**The density of states near the Fermi level and work function of films with (100) faces**

The values in the table below are the density of states near the Fermi level and work function of 14 films with (100) faces, calculated with PBE using VASP. The crystal structures themselves had been relaxed beforehand with PBEsol.

```
crystal          crystal structure                     film  DOS within 0.2 eV of the Fermi level (states/eV per atom)  work function (eV)
RhIr3(100)                  I4/mmm                    3.8 Å                                                       2.04               5.543
WMo(100)                      Cmmm                    7.9 Å                                                       1.29               4.066
NbW(100)                      Cmmm                   11.2 Å                                                       1.17               3.913
TiTaCo2Si2(100)             Pmn2_1                    5.5 Å                                                       0.91               4.520
HfTiN(100)                  Pmn2_1                    7.8 Å                                                       0.83               3.201
GaNi2As(100)                Pmn2_1                    3.4 Å                                                       0.79               4.515
Zr5Ga9Cd6(100)                   –  10 Å, Cd at the surface                                                       0.65               4.091
TiSi2(100)                    Fddd                    4.8 Å                                                       0.63               3.904
CoP(100)                      Pnma                   10.0 Å                                                       0.58               5.106
Al6Ag(100)                    C2/m                    4.3 Å                                                       0.52               4.395
WSiGe(100)                    I4mm                    4.9 Å                                                       0.48               4.777
CuAu3Sn4(100)                 C2/m                   16.1 Å                                                       0.44               4.503
NiPdSi2(100)                Pmn2_1                    5.1 Å                                                       0.39               4.473
PdPtSi2(100)                Pmn2_1                   10.6 Å                                                       0.33               4.836
```

Between the work function and the density of states near the Fermi level I can see no clear relation in this table. No crystal in the table has a work function above that of RhIr3(100), which is 5.543 eV, or below that of HfTiN(100), which is 3.201 eV. The 3 crystals that contain titanium have a mean work function of 3.875 eV, while the others average 4.565 eV.